Overview of surface energy relative to the bulk and H2 and minimum direct gap in films that contain germanium

This table collects calculated surface energy relative to the bulk and H2 and minimum direct gap for 7 films that contain germanium. The calculations used PBEsol and were carried out in Quantum ESPRESSO.

| crystal | crystal structure | film | surface energy against bulk and H2 (J/m²) | minimum direct gap (eV) |
|---|---|---|---|---|
| SiGe3Sn2(11-20) | P3m1 | 6.3 Å, H-capped | 0.3 | 1.4 |
| GeSn(110) | zinc blende | 6.5 Å, H-capped | 0.4 | 1.2 |
| SiGe(110) | zinc blende | 7.8 Å, H-capped | 0.3 | 1.1 |
| Si3Ge2Sn(100) | Imm2 | 6.0 Å, H-capped | 0.2 | 1.0 |
| Si3GeSn2(100) | Imm2 | 6.2 Å, H-capped | 0.3 | 1.0 |
| Si3Ge2C(100) | I-4m2 | 7.3 Å, H-capped | -0.2 | 0.4 |
| Si3Ge(010) | Cc | 10.0 Å, H-capped | 0.2 | 0.1 |

As a rule, the surface energy relative to the bulk and H2 rises as the minimum direct gap rises, although individual crystals deviate. The tendency does not hold for SiGe3Sn2(11-20) and GeSn(110). Although SiGe3Sn2(11-20) has a larger minimum direct gap (1.4 eV against 1.2 eV), its surface energy relative to the bulk and H2 is lower (0.3 J/m² against 0.4 J/m²).